### Calculated surface energy, work function and density of states near the Fermi level for films with (10-10) faces

For 6 films with (10-10) faces we calculated the surface energy, work function and density of states near the Fermi level with PBEsol in GPAW with local orbitals, and the results are gathered in the table below.

| crystal | crystal structure | film | surface energy (J/m²) | work function (eV) | DOS within 0.2 eV of the Fermi level (states/eV per atom) |
|---|---|---|---|---|---|
| PtTe2(10-10) | CdI2 type | 7.0 Å | 0.65 | 4.900 | 0.2 |
| MnBi(10-10) | NiAs type | 3.7 Å | 0.81 | 4.144 | 0.5 |
| Ga2InTl3C3(10-10) | P-62m | 21.4 Å | 1.08 | 3.770 | 0.2 |
| CoSn(10-10) | P6/mmm | 6.0 Å | 1.89 | 4.162 | 1.0 |
| TaN(10-10) | NiAs type | 5.0 Å | 2.65 | 4.565 | 0.5 |
| Ta2GaC(10-10) | P6_3/mmc | 13.4 Å | 3.19 | 4.288 | 0.4 |

The density of states near the Fermi level does not follow the work function in any recognisable pattern across this set.